**Crystals of two elements: mean nearest-neighbour distance, elastic constant C11, elastic constant C12 and shear modulus**

For this report, 12 crystals of two elements were studied. Their mean nearest-neighbour distance, elastic constant C11, elastic constant C12 and shear modulus, as calculated with PBE+SOC in the unnamed plane-wave code, are shown in the table.

```json
[
  {"crystal": "BaSr3", "structure": "Fm-3m", "mean nearest-neighbour distance (Å)": 4.18, "C11 (GPa)": 13.09, "C12 (GPa)": 9.9, "shear modulus (GPa)": 5.58},
  {"crystal": "BaCa3", "structure": "Fm-3m", "mean nearest-neighbour distance (Å)": 3.92, "C11 (GPa)": 18.31, "C12 (GPa)": 12.6, "shear modulus (GPa)": 7.64},
  {"crystal": "TlI", "structure": "rock salt", "mean nearest-neighbour distance (Å)": 3.55, "C11 (GPa)": 32.21, "C12 (GPa)": 4.7, "shear modulus (GPa)": 5.92},
  {"crystal": "TlBr", "structure": "rock salt", "mean nearest-neighbour distance (Å)": 3.38, "C11 (GPa)": 34.54, "C12 (GPa)": 7.3, "shear modulus (GPa)": 6.42},
  {"crystal": "TlCl", "structure": "rock salt", "mean nearest-neighbour distance (Å)": 3.26, "C11 (GPa)": 36.72, "C12 (GPa)": 9.3, "shear modulus (GPa)": 6.91},
  {"crystal": "CdSe", "structure": "wurtzite", "mean nearest-neighbour distance (Å)": 2.68, "C11 (GPa)": 65.39, "C12 (GPa)": 37.2, "shear modulus (GPa)": 14.67},
  {"crystal": "ScN", "structure": "rock salt", "mean nearest-neighbour distance (Å)": 2.26, "C11 (GPa)": 388.14, "C12 (GPa)": 105.7, "shear modulus (GPa)": 156.10},
  {"crystal": "HfC", "structure": "rock salt", "mean nearest-neighbour distance (Å)": 2.32, "C11 (GPa)": 501.33, "C12 (GPa)": 101.9, "shear modulus (GPa)": 182.65},
  {"crystal": "TiC", "structure": "rock salt", "mean nearest-neighbour distance (Å)": 2.17, "C11 (GPa)": 513.17, "C12 (GPa)": 121.0, "shear modulus (GPa)": 178.83},
  {"crystal": "HfN", "structure": "rock salt", "mean nearest-neighbour distance (Å)": 2.27, "C11 (GPa)": 575.88, "C12 (GPa)": 109.2, "shear modulus (GPa)": 155.02},
  {"crystal": "NbN", "structure": "rock salt", "mean nearest-neighbour distance (Å)": 2.21, "C11 (GPa)": 639.30, "C12 (GPa)": 142.9, "shear modulus (GPa)": 119.87},
  {"crystal": "NbC", "structure": "rock salt", "mean nearest-neighbour distance (Å)": 2.24, "C11 (GPa)": 659.61, "C12 (GPa)": 122.7, "shear modulus (GPa)": 202.51}
]
```

Of the crystals in the table, NbC has the highest shear modulus, at 202.51 GPa, and BaSr3 has the lowest shear modulus, at 5.58 GPa. Crystals with a higher elastic constant C11 mostly have a higher shear modulus as well, although this is a tendency and not a strict rule.

NbN and HfC go against this tendency. NbN has the higher elastic constant C11 of the two (639.30 GPa against 501.33 GPa), but its shear modulus (119.87 GPa) is lower than that of HfC (182.65 GPa). TlBr and BaCa3 also go against the tendency. Although TlBr has a higher elastic constant C11 than BaCa3, at 34.54 GPa versus 18.31 GPa, the shear modulus of TlBr is lower, with 6.42 GPa against 7.64 GPa for BaCa3. If the table is split, the 3 crystals that contain carbon give a mean shear modulus of 188.00 GPa, and the remaining crystals give 53.13 GPa.